**Calculated band gaps for crystals of space group Pm**

Using VASP with LAK, the band gaps were calculated for 19 crystals of space group Pm. The table below shows what came out. Before these calculations, the crystal structures had been relaxed with LDA. The mean atomic mass in the table comes from the formula of each crystal, not from the calculations.

| crystal | band gap (eV) | mean atomic mass (u) |
|---|---|---|
| Si5GeN8 | 5.1 | 23 |
| Si2GeN4 | 4.8 | 26 |
| HfSi4GeN8 | 3.7 | 34 |
| SiGe5N8 | 3.4 | 36 |
| HfSi2N4 | 3.1 | 42 |
| TaNbO5 | 2.5 | 51 |
| Ta3VO10 | 1.5 | 54 |
| Ta2VSbO10 | 1.3 | 50 |
| Ta2NbVO10 | 1.2 | 48 |
| YSc6InN8 | 0.8 | 37 |
| YSc6GaN8 | 0.7 | 34 |
| CoNiSiGe | 0.0 | 55 |
| CoNiPd2Ge4 | 0.0 | 78 |
| Ni4PtGe3 | 0.0 | 81 |
| Ni4SiGe3 | 0.0 | 60 |
| Ni2PdPtSi4 | 0.0 | 66 |
| Zr2Ni2SiGe3 | 0.0 | 68 |
| Ni3PtSi3Ge | 0.0 | 66 |
| PdPt3Si3Ge | 0.0 | 106 |

As a rule, crystals with a higher mean atomic mass have a smaller band gap, though the rule does not hold in every case. TaNbO5 does not follow this pattern. Its mean atomic mass of 51 u is higher than the 34 u of YSc6GaN8, yet its band gap, 2.5 eV, is larger than that of YSc6GaN8 (0.7 eV).